**Crystals that contain hafnium, bulk modulus, shear modulus and formation energy**

Calculated values of the bulk modulus, shear modulus and formation energy follow for 9 crystals that contain hafnium. The method is MACE-MPA-0, and the program is MACE 0.3.16.

<table>
<tr><th>crystal</th><th>bulk modulus (GPa)</th><th>shear modulus (GPa)</th><th>formation energy (eV/atom)</th></tr>
<tr><td>Zr2HfTiSi4 (Pm)</td><td>155.6</td><td>101.4</td><td>−0.86</td></tr>
<tr><td>HfWSi4 (F222)</td><td>186.8</td><td>111.3</td><td>−0.33</td></tr>
<tr><td>Hf3SnS8 (P2)</td><td>69.3</td><td>32.0</td><td>−1.13</td></tr>
<tr><td>HfTa2Si6 (C222)</td><td>215.9</td><td>131.2</td><td>−0.45</td></tr>
<tr><td>HfPt7Si8 (Pm)</td><td>171.3</td><td>53.1</td><td>−0.64</td></tr>
<tr><td>HfFeCoNi (P4mm)</td><td>149.9</td><td>44.6</td><td>−0.17</td></tr>
<tr><td>Zr2HfTaNb4W4 (Pmm2)</td><td>178.3</td><td>66.5</td><td>−0.02</td></tr>
<tr><td>ZrHf3N4 (Imm2)</td><td>259.9</td><td>149.8</td><td>−1.76</td></tr>
<tr><td>ZrHf2SnO8 (P1)</td><td>190.1</td><td>83.4</td><td>−3.16</td></tr>
</table>

In most cases, a crystal whose bulk modulus is higher also has a higher shear modulus. An exception: Zr2HfTaNb4W4, with a higher bulk modulus than Zr2HfTiSi4 (178.3 GPa against 155.6 GPa), has a shear modulus of 66.5 GPa, which is lower than the 101.4 GPa of Zr2HfTiSi4.